Volume per atom and maximum atomic spin moment of crystals that contain copper

The table below gives calculated values of the volume per atom and maximum atomic spin moment for 15 crystals that contain copper. All calculations used r2SCAN as implemented in VASP 6.6.1.

```
crystal                volume per atom (Å³)  max. spin moment of an atom (μB)
SrMnCuAs2 (I-4m2)                      20.6                             3.904
FeCu2SnSe4 (I-42m)                     23.0                             3.339
TiCrCuS4 (Imma)                        17.5                             2.976
VCuI2F (P2/m)                          24.2                             2.657
CoCu2SnS4 (Fmm2)                       19.3                             2.311
CoCuPt (I4mm)                          12.8                             2.088
CoNiCuPd (Pmm2)                        12.1                             2.075
TiCuMo (half-Heusler)                  17.9                             1.507
NiCu2SnS4 (I-4)                        19.0                             1.103
Cu2H3ClO3 (P2_1/m)                     10.8                             0.694
MgCdCu2O4 (Pm)                         12.4                             0.672
Al2CuO4 (Imma)                          9.4                             0.668
In2CuO4 (spinel)                       12.8                             0.638
Zn5CuO6 (P3m1)                         11.8                             0.627
Cu3Si4O12 (Im-3)                        8.4                             0.240
```

A larger volume per atom is, for most entries, accompanied by a larger maximum atomic spin moment. For NiCu2SnS4 and CoCuPt, the trend does not hold: the volume per atom is 19.0 Å³ for NiCu2SnS4 and 12.8 Å³ for CoCuPt, whereas the maximum atomic spin moment is 1.103 μB and 2.088 μB, respectively, so the maximum atomic spin moment of NiCu2SnS4 is smaller. For the 6 entries that contain oxygen, the mean volume per atom is 10.9 Å³, against 18.5 Å³ for the others. Of all entries, VCuI2F has the largest volume per atom (24.2 Å³) and Cu3Si4O12 the smallest (8.4 Å³).